# Crystals of space group P1 that contain phosphorus: Poisson's ratio, shear modulus and lattice parameter b

For 8 crystals of space group P1 that contain phosphorus, I ran SevenNet-0 calculations in SevenNet 0.13.0 and collected the Poisson's ratio, shear modulus and lattice parameter b in the table below.

```
crystal        Poisson's ratio  shear modulus (GPa)  b (Å)
Al3GaIn2P2N4            0.3286                 38.5  6.034
Nb4As3P                 0.3432                 50.6  6.914
Ga5InAs5P               0.3088                 25.5  7.072
AlIn3Bi2P2              0.3643                 12.0  8.541
Al2In4SbAs4P            0.3211                 20.1  7.388
Al10GaInP6N6            0.3294                 36.1  6.723
Zn4Sn4Sb2AsP5           0.3538                 17.7  7.197
Ga3In3As5P              0.3109                 22.3  7.254
```

There is a tendency for the shear modulus to be lower where the lattice parameter b is larger. Nb4As3P has a larger lattice parameter b than Al3GaIn2P2N4 (6.914 Å vs. 6.034 Å), yet the shear modulus of Nb4As3P is higher: 50.6 GPa vs. 38.5 GPa.